# Crystals that contain oxygen: maximum atomic spin moment and volume per atom

Below are maximum atomic spin moment and volume per atom for 9 crystals that contain oxygen. The values were computed with PBE+U, using VASP 6.6.1. Mean atomic mass is fixed by the formula and is not a calculated quantity.

| crystal | mean atomic mass (u) | max. spin moment of an atom (μB) | volume per atom (Å³) |
|---|---|---|---|
| Na2VO3F (Pnma) | 23.4 | 0.00 | 14.84 |
| V2CdPb2O8 (P2_1/m) | 58.2 | 0.00 | 16.75 |
| Ba2SrNi2O6 (I4/mmm) | 52.3 | 1.56 | 14.95 |
| ZrNi2O4 (C2/c) | 38.9 | 1.81 | 11.86 |
| K2Nb4Co2O13 (C2/m) | 36.9 | 2.72 | 14.45 |
| Li6CoB4O10 (P-1) | 14.5 | 2.74 | 9.67 |
| FePb2B2O6 (P2_1/c) | 53.4 | 3.75 | 13.77 |
| Lu2YFe3O9 (Cmc2_1) | 50.0 | 4.26 | 12.40 |
| Zn4FeRhO7 (P6_3/mmc) | 40.9 | 4.29 | 11.91 |

Volume per atom ranges from 9.67 Å³ for Li6CoB4O10 to 16.75 Å³ for V2CdPb2O8. The table shows a tendency toward a smaller volume per atom in crystals with a larger maximum atomic spin moment. Against the tendency: maximum atomic spin moment 3.75 μB for FePb2B2O6 and 1.81 μB for ZrNi2O4, volume per atom 13.77 Å³ and 11.86 Å³. The volume per atom of FePb2B2O6 is thus larger despite its larger maximum atomic spin moment. Lu2YFe3O9 and Li6CoB4O10 form another exception: Lu2YFe3O9 has the larger maximum atomic spin moment (4.26 μB against 2.74 μB), yet its volume per atom is larger (12.40 Å³ against 9.67 Å³). The maximum atomic spin moment of K2Nb4Co2O13 (2.72 μB) is close to that of Li6CoB4O10 (2.74 μB). Their volumes per atom differ clearly: 14.45 Å³ against 9.67 Å³.